The maximum zone-centre phonon frequencies without LO shift of 20 crystals of space group Pmm2 that contain nitrogen were calculated with PET-OMAD-S. The program was UPET. The results are in the table. Note the mean atomic mass column. It is taken from the formula, not from the calculations.

| crystal | mean atomic mass (u) | max. phonon at Γ, no LO shift (cm⁻¹) |
|---|---|---|
| YInB2N4 | 35 | 1117.51 |
| Al2B2PN3 | 19 | 943.81 |
| ScAl2InN4 | 34 | 702.52 |
| HfTi3C2N2 | 47 | 700.16 |
| AlGa3SbN3 | 50 | 678.13 |
| Al2Ga2PN3 | 33 | 664.63 |
| Y2ScAlN4 | 38 | 652.83 |
| Al4SbP2N | 38 | 614.82 |
| TiNb4VN6 | 46 | 612.93 |
| VWN2 | 66 | 611.42 |
| YSc2InN4 | 44 | 608.43 |
| Ta5WN6 | 98 | 579.74 |
| Al2In4As3N3 | 65 | 511.14 |
| Al3Ga3P5N | 38 | 495.82 |
| YInSb2N4 | 63 | 464.49 |
| BaCaIN | 80 | 415.14 |
| Ga4SbAs2N | 71 | 413.62 |
| GaIn3As3N | 82 | 395.81 |
| AlIn3Sb3N | 94 | 349.59 |
| GaIn3Sb3N | 99 | 348.10 |

Of all the crystals, YInB2N4 has the highest maximum zone-centre phonon frequency without LO shift. It is 1117.51 cm⁻¹. At the other end stands GaIn3Sb3N, with 348.10 cm⁻¹. The maximum zone-centre phonon frequency without LO shift and the mean atomic mass mostly move in opposite ways. A crystal with a higher maximum zone-centre phonon frequency without LO shift usually has a lower mean atomic mass.

The trend fails for AlGa3SbN3 and Al3Ga3P5N. Their maximum zone-centre phonon frequency without LO shift values are 678.13 cm⁻¹ and 495.82 cm⁻¹. Their mean atomic mass values are 50 u and 38 u. The mean atomic mass of AlGa3SbN3 is higher, although its maximum zone-centre phonon frequency without LO shift is higher. Likewise, HfTi3C2N2 does not follow the trend when set beside Al4SbP2N. It has a higher maximum zone-centre phonon frequency without LO shift (700.16 cm⁻¹ against 614.82 cm⁻¹). Yet its mean atomic mass is higher (47 u against 38 u).